Effective electron mass, minimum direct gap and mean nearest-neighbour distance in crystals of four elements

What follows is a table of effective electron mass, minimum direct gap and mean nearest-neighbour distance for 10 crystals of four elements, all of it calculated with r2SCAN in VASP 6.6.1.

```
crystal,electron mass (mₑ),minimum direct gap (eV),mean nearest-neighbour distance (Å)
AlGaB4N6 (Pm),0.417,3.45,1.5926
NaBeAgF4 (P6_3),0.629,3.03,1.7545
Ba3Si6N2O12 (P-3),0.510,5.59,1.7736
AlInCu2O4 (C2/m),0.532,1.50,1.8934
LaScTa2O8 (P2),2.373,4.57,1.9803
LaAlAu2O4 (C2/m),0.343,1.91,2.0008
MgZnCd2O4 (R3m),0.165,0.71,2.0210
LaTaPb2O6 (C2/m),0.378,2.40,2.1285
ScTaPb2O6 (Fm-3m),0.290,3.06,2.1699
AlGaIn2As4 (P-42m),0.055,0.74,2.5142
```

The largest effective electron mass in the table belongs to LaScTa2O8, at 2.373 mₑ, and the smallest to AlGaIn2As4, at 0.055 mₑ. The effective electron mass and the mean nearest-neighbour distance largely move against each other: the larger the one, the smaller the other, as a rule. LaScTa2O8 and AlGaB4N6 break the pattern. With 2.373 mₑ, LaScTa2O8 has the larger effective electron mass (against 0.417 mₑ for AlGaB4N6), while its mean nearest-neighbour distance of 1.9803 Å is larger than the 1.5926 Å of AlGaB4N6.